## Crystals of two elements: band gaps

We calculated the band gaps for 8 crystals of two elements using HSEsol in the unnamed plane-wave code, and the results are gathered in the table. The geometries used here come from an earlier relaxation with r2SCAN, not with the method that produced the tabulated values. No calculation is behind the mean atomic mass. It is fixed by the composition given in the formula.

```
crystal,mean atomic mass (u),band gap (eV)
Nb2O5 (Pbam),37.97,4.0
TiO2 (Pnma),26.62,3.3
AlSb (zinc blende),74.37,1.7
YbS (rock salt),102.56,0.6
Si3Sn (P3m1),50.74,0.4
AuPt (P4/nmm),196.03,0.0
Pd2W (I4/mmm),132.23,0.0
NbPd2 (I4/mmm),101.92,0.0
```

Looking down the table, you will see that a smaller band gap mostly comes with a higher mean atomic mass, although not in every case. Nb2O5 runs against this trend. Its mean atomic mass is higher than that of TiO2 (37.97 u against 26.62 u), yet its band gap is larger (4.0 eV against 3.3 eV).